### Calculated defect formation energy and density of states near the Fermi level of point defects in crystals that contain titanium

This table gives the defect formation energy and density of states near the Fermi level of 16 point defects in crystals that contain titanium, as obtained from PBEsol calculations carried out in the unnamed plane-wave code.

| crystal | crystal structure | defect | defect formation energy (eV) | DOS within 0.4 eV of the Fermi level (states/eV per atom) |
|---|---|---|---|---|
| Ti4HgPbC2 | P-6m2 | Ti interstitial, cell of 33 atoms | 3.8 | 0.5 |
| Ti4TaC4 | I4/m | H interstitial, cell of 37 atoms | −0.8 | 0.4 |
| ZrTiH2 | Pmmm | Zr-on-Ti antisite, cell of 32 atoms | −0.1 | 0.6 |
| Ti8Si7Ge | C2/m | Ti vacancy (site 1 of 3), cell of 31 atoms | 1.6 | 0.6 |
| ZrHf2Ti2N5 | C2/m | N vacancy (next to 2 Hf, 2 Ti and 2 Zr), cell of 29 atoms | 3.2 | 0.4 |
| ZrHfTi2N4 | C2/m | Hf vacancy, cell of 31 atoms | 2.8 | 0.3 |
| HfTiMo2Si4 | C2/m | B interstitial, cell of 33 atoms | 0.4 | 0.4 |
| HfTi3Si8 | C222 | Ti-on-Si antisite (next to 2 Hf, 9 Si and 3 Ti), cell of 36 atoms | 1.4 | 0.4 |
| TiNbGe4 | F222 | Nb vacancy, cell of 35 atoms | 2.7 | 0.4 |
| Ti2MoSi6 | C222 | O interstitial, cell of 37 atoms | −0.4 | 0.3 |
| ZrTi3Mo4Si8 | C2 | Ti-on-Mo antisite (next to 6 Si), cell of 32 atoms | −0.4 | 0.6 |
| TiTaRu2 | P4/mmm | Ta vacancy, cell of 31 atoms | 1.3 | 0.5 |
| HfTi2NbN4 | C2/m | Ti-on-Nb antisite, cell of 32 atoms | −1.3 | 0.4 |
| Ti6Ni16Ge7 | Fm-3m | Ni interstitial, cell of 30 atoms | −0.3 | 0.7 |
| Ti4C3N | Pm-3m | N-on-C antisite, cell of 32 atoms | −2.1 | 0.3 |
| Ti2Al2NiCu2Ir | P-4m2 | Ni-on-Cu antisite (site 2 of 2), cell of 32 atoms | −0.5 | 0.6 |

No clear trend links the density of states near the Fermi level to the defect formation energy in this table. The defect formation energy ranges from −2.1 eV for the N-on-C antisite in Ti4C3N to 3.8 eV for the Ti interstitial in Ti4HgPbC2.